In this exercise we look at 7 single layers. For each one, the electron affinity, minimum direct gap and ionisation energy were calculated with SCAN, using GPAW 26.7.0. Before these calculations, the crystal structures had been relaxed with PBE+D3(BJ).

\begin{tabular}{lrrr}
\hline
crystal & electron affinity (eV) & minimum direct gap (eV) & ionisation energy (eV) \\
\hline
SiS2 & 3.105 & 3.87 & 6.784 \\
GaSe & 3.651 & 2.54 & 6.104 \\
ZrS2 & 5.303 & 2.03 & 6.759 \\
WS2 & 3.959 & 1.97 & 5.928 \\
InTe & 3.848 & 1.91 & 5.671 \\
PtSe2 & 4.290 & 1.87 & 5.902 \\
WSe2 & 3.543 & 1.72 & 5.263 \\
\hline
\end{tabular}

In most rows, the ionisation energy is higher when the minimum direct gap is larger. This is a tendency rather than a strict rule. Compare GaSe and ZrS2. GaSe has the larger minimum direct gap, 2.54 eV against 2.03 eV. But its ionisation energy, 6.104 eV, is lower than the 6.759 eV of ZrS2. The minimum direct gap ranges from 1.72 eV for WSe2 up to 3.87 eV for SiS2.